Crystals of space group I4/mmm: mean nearest-neighbour distance, Fermi velocity and maximum zone-centre phonon frequency without LO shift

Mean nearest-neighbour distance, Fermi velocity and maximum zone-centre phonon frequency without LO shift, calculated with PBE+D3(BJ) in CP2K, for 7 crystals of space group I4/mmm. Values are below.

```
crystal,mean nearest-neighbour distance (Å),mean Fermi velocity (×10⁵ m/s),"max. phonon at Γ, no LO shift (cm⁻¹)"
InPb2,3.394,12.3,82.7
In2Se,3.143,5.3,97.8
Al3Sn,2.981,13.5,252.5
Al3In,2.958,14.3,262.6
Al3Cu,2.734,12.8,351.6
LaB2,1.927,5.7,1090.5
LaC2,1.736,8.4,1672.9
```

Checked the order. Sorting by mean nearest-neighbour distance reverses the order by maximum zone-centre phonon frequency without LO shift for all crystals. For mean nearest-neighbour distance, InPb2 is at the top with 3.394 Å and LaC2 at the bottom with 1.736 Å.